Calculated elastic constant C11, mean nearest-neighbour distance and effective hole mass of 10 crystals of space group R-3m are collected in the table. All values were obtained with PBE in VASP 6.6.1.

| crystal | C11 (GPa) | mean nearest-neighbour distance (Å) | hole mass (mₑ) |
|---|---|---|---|
| ScAl2InN4 | 415 | 2.141 | 0.69 |
| B6Sb | 376 | 1.818 | 0.53 |
| YAlN2 | 328 | 2.219 | 0.44 |
| Y3In2N5 | 303 | 2.407 | 0.60 |
| CdSnF4 | 99 | 2.399 | 3.28 |
| SrMgS2 | 98 | 2.766 | 0.48 |
| KYS2 | 91 | 2.880 | 0.58 |
| CdPb3S4 | 83 | 2.916 | 0.33 |
| Zr3PtS8 | 81 | 2.498 | 0.67 |
| BaMgSe2 | 66 | 2.968 | 0.34 |

Crystals with a higher elastic constant C11 tend to have a smaller mean nearest-neighbour distance. KYS2 departs from this trend. Its elastic constant C11 is higher than that of Zr3PtS8 (91 GPa against 81 GPa), yet its mean nearest-neighbour distance is larger (2.880 Å against 2.498 Å).

ScAl2InN4 has the highest elastic constant C11 in the table, and BaMgSe2 has the lowest elastic constant C11. Separating the 3 crystals that contain nitrogen from the rest gives a mean elastic constant C11 of 349 GPa for this group and 128 GPa for the remainder.